# Calculated shear modulus, transverse speed of sound and isotopically pure lattice thermal conductivity at 300 K of crystals of two elements

The shear modulus, transverse speed of sound and isotopically pure lattice thermal conductivity at 300 K of 6 crystals of two elements were obtained from PET-MAD-S 1.6 calculations run in UPET, and the results are tabulated here.

| crystal | shear modulus (GPa) | transverse speed of sound (km/s) | lattice thermal conductivity at 300 K, single isotopes (W/(m K)) |
|---|---|---|---|
| TiO2 (I4_1/amd) | 52.3 | 3.7 | 8.64 |
| FeSi (P2_13) | 133.9 | 4.5 | 17.38 |
| ZnTe (wurtzite) | 24.1 | 2.1 | 25.85 |
| CaO (rock salt) | 77.9 | 4.8 | 27.43 |
| FeAs2 (Pnnm) | 118.8 | 4.0 | 36.88 |
| Si5Sn (P3m1) | 44.4 | 3.7 | 48.19 |

Where the shear modulus was higher, the transverse speed of sound was usually higher too. One counterexample was FeSi, whose shear modulus of 133.9 GPa was higher than that of CaO, at 77.9 GPa. Its transverse speed of sound, 4.5 km/s, was nevertheless lower than the 4.8 km/s found for CaO. No crystal in the table had a shear modulus above that of FeSi, which was 133.9 GPa, or below that of ZnTe, which was 24.1 GPa.